# Comparing electron affinity, minimum direct gap and ionisation energy across sheets that contain tellurium

We calculated electron affinity, minimum direct gap and ionisation energy for 11 sheets that contain tellurium. The method was HSE06 and the program was VASP. The results are collected in the table below. The crystal structures were relaxed beforehand with rev-vdW-DF2, a different method from the one used for these values.

```
crystal,form,electron affinity (eV),minimum direct gap (eV),ionisation energy (eV)
FeTe2C2N2,single layer,2.717,2.99,5.04
WTe2,"parallel, Te over Te",3.393,1.63,5.01
ZnBi2Te4,single layer,4.296,1.60,5.27
MoTe2,"turned 180°, Te over Mo",3.710,1.56,5.15
WMoTe4,3 layers,3.708,1.39,5.02
PbBi2Te4,"parallel, Te over Te",4.309,1.39,5.62
GeTe,single layer,4.438,1.08,4.97
Ge4Te2SeS,2 layers,3.639,1.05,4.66
GeBi2Te4,2 layers,4.175,0.99,5.17
PbSb2Te4,2 layers,4.324,0.64,4.97
Sb2Te2Se,2 layers,4.576,0.49,5.06
```

Most crystals with a larger electron affinity have a smaller minimum direct gap. This is a tendency, not a strict rule. The tendency does not hold everywhere. Take ZnBi2Te4 and Ge4Te2SeS. The electron affinity of ZnBi2Te4 is 4.296 eV and that of Ge4Te2SeS is 3.639 eV, so ZnBi2Te4 has the larger electron affinity. Even so, the minimum direct gap of ZnBi2Te4 is larger than that of Ge4Te2SeS, 1.60 eV compared with 1.05 eV.

A further exception comes from PbBi2Te4 and GeBi2Te4. Here PbBi2Te4 has a larger electron affinity of 4.309 eV, while GeBi2Te4 has 4.175 eV. Even so, the minimum direct gap of PbBi2Te4 is larger: 1.39 eV against 0.99 eV. Sb2Te2Se has the largest electron affinity in the table, 4.576 eV. At the other end, FeTe2C2N2 has the smallest electron affinity, 2.717 eV.